Here we look at 7 crystals of two elements. Their effective hole mass, mean nearest-neighbour distance, elastic constant C44 and formation energy were calculated in GPAW 26.7.0 with PBE, and the table below shows the results.

| crystal | hole mass (mₑ) | mean nearest-neighbour distance (Å) | C44 (GPa) | formation energy (eV/atom) |
|---|---|---|---|---|
| PbTe (rock salt) | 0.119 | 3.2771 | 14.34 | -0.40 |
| Li3Sb (P6_3/mmc) | 0.432 | 2.7067 | 15.92 | -0.64 |
| K2O (P-3) | 3.452 | 2.6516 | 9.30 | -0.95 |
| SiSn (zinc blende) | 0.064 | 2.6257 | 46.38 | 0.15 |
| SrO (rock salt) | 0.875 | 2.6019 | 54.02 | -2.70 |
| MgO (rock salt) | 0.855 | 2.1268 | 141.36 | -2.68 |
| GeO2 (rutile) | 1.340 | 1.9029 | 135.39 | -1.60 |

- As for the elastic constant C44, the two ends of the range are marked by MgO with 141.36 GPa and by K2O with 9.30 GPa.
- There is a general tendency in the table for the elastic constant C44 to decrease as the mean nearest-neighbour distance increases.
- You can see an exception in PbTe and K2O: PbTe has the larger mean nearest-neighbour distance of the two, 3.2771 Å compared with 2.6516 Å, and still its elastic constant C44 (14.34 GPa) is higher than that of K2O (9.30 GPa).
- For the 4 crystals in the table that contain oxygen, the elastic constant C44 averages 85.02 GPa. The other crystals have a mean elastic constant C44 of 25.55 GPa.